We ran MACE-MPA-0 calculations in MACE for 10 crystals that contain indium, and the table gives their transverse speed of sound and elastic constant C13.

```
crystal,transverse speed of sound (km/s),C13 (GPa)
AlInBi2 (P-4m2),1.33,29.69
In4Ni3Pt (R3),1.61,92.62
InBiC3N6 (R3c),1.98,58.31
SrInSn (P6_3/mmc),2.00,20.77
Al2GaIn3Sb6 (P-4m2),2.01,37.40
In2Ni (I4/mcm),2.03,40.80
AlGa2InSb4 (P3m1),2.14,25.54
LiInO2 (R-3m),2.75,34.90
Sc3Zn2InO8 (R-3m),3.64,95.03
YSc2In2N5 (R3m),4.12,83.48
```

Sc3Zn2InO8 tops the table in elastic constant C13 with 95.03 GPa, while SrInSn comes last with 20.77 GPa. We see no clear relation between the elastic constant C13 and the transverse speed of sound here. The 3 crystals that contain aluminium have a mean elastic constant C13 of 30.88 GPa. The others average 60.84 GPa.